# How crystals that contain iridium compare in maximum atomic spin moments

For 10 crystals that contain iridium, the maximum atomic spin moments were calculated with LDA in GPAW 26.7.0, and the table gathers the results. All geometries had first been relaxed with PBEsol, a different method from the one used here. No calculation is behind the mean atomic mass. The formula of each crystal determines it.

```
crystal,mean atomic mass (u),max. spin moment of an atom (μB)
CeIr3B (Pm-3m),145.52,0.001
HfCoIrSi2 (Cmme),97.16,0.126
NiAgIr6 (P-6m2),164.99,0.345
Li2IrO3 (C2/m),42.35,0.529
YCo3Ir2 (P6/mmm),108.36,1.193
Co2RhIr (P2/m),103.25,1.687
Co5Ir (C2/m),81.15,1.693
MnIr3 (Cu3Au type),157.90,2.010
Mn3FeIr12 (Im-3m),157.96,2.080
FeCo12Ir (R-3),68.23,2.428
```

No clear link between maximum atomic spin moment and mean atomic mass emerges from these rows. CeIr3B has the smallest maximum atomic spin moment in the set, 0.001 μB, while that of FeCo12Ir is the largest, at 2.428 μB.